### Minimum direct gap and in-plane Young's modulus for single layers

This table holds calculated minimum direct gap and in-plane Young's modulus for 10 single layers. The method is PBEsol, and the program is the unnamed code.

```
crystal	minimum direct gap (eV)	in-plane Young's modulus (N/m)
In2Bi2Te5Se	0.6	49
In6TeSe3S2	1.7	50
ZrHfP2Cl2	2.0	59
Bi2TeSeS	1.3	56
Sc2In2Te2SeS3	0.2	81
Ti4BrN4Cl3	0.5	156
GaInSe2	1.7	59
LuTlAsCl	2.4	52
Si4BrN4Cl3	2.7	231
AlN	3.7	112
```

The largest minimum direct gap belongs to AlN (3.7 eV), the smallest to Sc2In2Te2SeS3 (0.2 eV). No clear link between in-plane Young's modulus and minimum direct gap appears here.